### Calculated elastic constant C44, shear modulus and elastic constant C11 for crystals of space group P4/mmm

Using UPET at the PET-MAD-S 1.6 level, we have calculated the elastic constant C44, shear modulus and elastic constant C11 of 11 crystals of space group P4/mmm, and the table below sets them side by side.

| crystal | C44 (GPa) | shear modulus (GPa) | C11 (GPa) |
|---|---|---|---|
| Cs2AgAsBr6 | 9.59 | 12.26 | 52 |
| Al5RuW2 | 83.33 | 79.57 | 244 |
| Cd2SbI | 23.04 | 13.86 | 51 |
| CaAg2IN | 28.39 | 24.88 | 91 |
| NbSF2 | 25.18 | 42.18 | 246 |
| Sc2PCl3 | 24.71 | 42.86 | 152 |
| LiPb | 11.33 | 10.30 | 47 |
| BeHgS2 | 46.23 | 36.85 | 142 |
| VGaPb2O6 | 106.90 | 93.67 | 277 |
| Pt5PbSb | 21.90 | 31.89 | 191 |
| Cs4WSnCl12 | 9.00 | 6.79 | 22 |

In most cases, a crystal with a higher elastic constant C11 also has a higher shear modulus, though this should be read as a tendency rather than a strict rule. Cs2AgAsBr6 is one case that doesn't fit. Its elastic constant C11 of 52 GPa is higher than the 51 GPa of Cd2SbI. Its shear modulus of 12.26 GPa is lower than the 13.86 GPa of Cd2SbI. The shear modulus is highest for VGaPb2O6, where it reaches 93.67 GPa, and lowest for Cs4WSnCl12, where it comes to 6.79 GPa. The crystals Al5RuW2 and NbSF2 have nearly the same elastic constant C11, 244 GPa and 246 GPa, yet their shear modulus differs clearly, at 79.57 GPa for Al5RuW2 and 42.18 GPa for NbSF2.